### Calculated values of defect formation energy and density of states near the Fermi level across point defects in crystals that contain arsenic

Using PBE as implemented in the unnamed code, we computed the defect formation energy and density of states near the Fermi level of 9 point defects in crystals that contain arsenic. The table below summarizes these values.

\begin{tabular}{lrrrr}
\hline
crystal & crystal structure & defect & defect formation energy (eV) & DOS within 0.4 eV of the Fermi level (states/eV per atom) \\
\hline
SrCu4As2 & R-3m & Cu vacancy (next to 4 As and 6 Cu), cell of 27 atoms & 0.01 & 0.2 \\
Sn6As3I2Cl & C2/m & I-on-As antisite (site 2 of 2), cell of 36 atoms & 0.45 & 0.2 \\
Al2AsP & R-3m & P-on-Al antisite, cell of 52 atoms & 1.06 & 0.3 \\
AlGaAsN & P3m1 & N vacancy, cell of 35 atoms & 1.14 & 0.2 \\
BaPd2As2 & P4/mmm & As-on-Pd antisite, cell of 30 atoms & 1.18 & 0.4 \\
GaB6As & C2 & B vacancy (site 11 of 12), cell of 31 atoms & 1.57 & 0.1 \\
WAs2 & C2/m & As vacancy (8-fold site), cell of 35 atoms & 1.90 & 0.5 \\
Al3AsN2 & Imm2 & As-on-Al antisite (4-fold site), cell of 30 atoms & 2.51 & 0.1 \\
Nb4AsP3 & C2 & As-on-Nb antisite (site 2 of 3), cell of 32 atoms & 4.13 & 0.4 \\
\hline
\end{tabular}

The defect formation energy ranges from 0.01 eV for the Cu vacancy in SrCu4As2 up to 4.13 eV for the As-on-Nb antisite in Nb4AsP3. Sorting the crystals by density of states near the Fermi level brings no visible order to their defect formation energy. Energies of the neutral defects are given relative to the pure elements, with which atoms are exchanged.